**Calculated band gap and effective hole mass for crystals that contain sulfur**

Using VASP at the SCAN level, we computed the band gap and effective hole mass of 11 crystals that contain sulfur. The table collects these results. Before the calculations, all structures were relaxed with a different method, PBE.

```
crystal,structure,band gap (eV),hole mass (mₑ)
Zr4SN4O,Cm,2.38,0.8
AlInS3,R3c,1.96,0.7
Mg4ZnTe3S2,R3m,1.74,0.4
Zn5CdSeS5,P3m1,1.65,0.5
AlGaIn2S6,R3,1.16,0.7
ZrHfS4,Pc,1.10,0.5
CaMgSO,Pmmm,0.90,0.9
ZnPb4Te3S2,Cm,0.89,0.8
AgBS2,R3m,0.81,0.7
Pb5Te4S,R3m,0.58,0.7
AgAsS2,R-3m,0.44,0.3
```

Of the crystals in the table, Zr4SN4O has the largest band gap, 2.38 eV, and AgAsS2 has the smallest, 0.44 eV. Sorting the crystals by effective hole mass does not bring any order into the band gap.